### Computed shear modulus, mean nearest-neighbour distance, longitudinal speed of sound and maximum atomic spin moment for crystals of space group Cmmm

Each of the 6 crystals of space group Cmmm below is given with its shear modulus, mean nearest-neighbour distance, longitudinal speed of sound and maximum atomic spin moment. These were calculated with PBE in VASP.

```
crystal	shear modulus (GPa)	mean nearest-neighbour distance (Å)	longitudinal speed of sound (km/s)	max. spin moment of an atom (μB)
MnSnO4	86.94	1.94	7.21	2.77
LiFeF4	29.67	1.96	5.25	4.17
TaNiO4	75.20	1.96	5.58	0.90
TaCrO4	102.19	2.00	6.88	2.78
TaVO4	93.57	2.00	6.72	1.76
FeCoF4	32.17	2.02	5.79	3.72
```

A higher shear modulus goes with a higher longitudinal speed of sound in most cases here. Not every pair fits. For TaNiO4 the shear modulus is 75.20 GPa, for FeCoF4 it is 32.17 GPa, so TaNiO4 has the higher shear modulus. Its longitudinal speed of sound, 5.58 km/s, is still lower than that of FeCoF4, 5.79 km/s. MnSnO4 has the highest longitudinal speed of sound in the table, 7.21 km/s. LiFeF4 has the lowest longitudinal speed of sound, 5.25 km/s.